## Band gaps of crystals that contain zinc

We consider 10 crystals that contain zinc. Their band gaps were calculated with Quantum ESPRESSO at the r2SCAN level and are listed below. The geometries entering these calculations come from an earlier relaxation with PBE. Of the quantities listed, only the mean atomic mass is obtained from the formula rather than from the calculations.

| crystal | mean atomic mass (u) | band gap (eV) |
|---|---|---|
| Zn2Co3Ni3C2 (R-3m) | 51 | 0.0 |
| ZnNi3C (Pm-3m) | 51 | 0.0 |
| ZnAg (CsCl type) | 87 | 0.0 |
| Mn2ZnPt (P4/mmm) | 93 | 0.0 |
| MgZn2CdO4 (P3m1) | 41 | 0.8 |
| ZnSiN2 (P3m1) | 30 | 0.8 |
| ZnS (P3m1) | 49 | 2.5 |
| Mg3ZnCdO5 (P2/m) | 33 | 2.6 |
| Mg3ZnO4 (P4/mmm) | 25 | 3.2 |
| MgZnF4 (P-42_1m) | 28 | 5.6 |

Of the crystals in the table, 4 contain magnesium. Their mean band gap is 3.0 eV, and that of the others 0.6 eV. As the mean atomic mass increases, the band gap mostly decreases. Compare ZnS with ZnSiN2. The mean atomic mass is higher for ZnS (49 u, against 30 u), while the band gap of ZnS is larger (2.5 eV, against 0.8 eV).